For 7 crystals with the Heusler structure that contain rhodium, we calculated the density and lattice parameter a with PET-MAD-S 1.6 as implemented in UPET 0.3.1.

| crystal | density (g/cm³) | a (Å) |
|---|---|---|
| Al2RhRu | 8.070 | 5.966 |
| AlGaRh2 | 9.426 | 5.974 |
| Cu2AgRh | 10.407 | 5.997 |
| LiAl2Rh | 5.034 | 6.001 |
| CdRh2Sn | 11.019 | 6.410 |
| LiGa2Rh | 7.588 | 6.020 |
| LiIn2Rh | 8.372 | 6.458 |

No consistent trend connects the density with the lattice parameter a in this table. The largest lattice parameter a in the table belongs to LiIn2Rh, at 6.458 Å, and the smallest lattice parameter a to Al2RhRu, at 5.966 Å.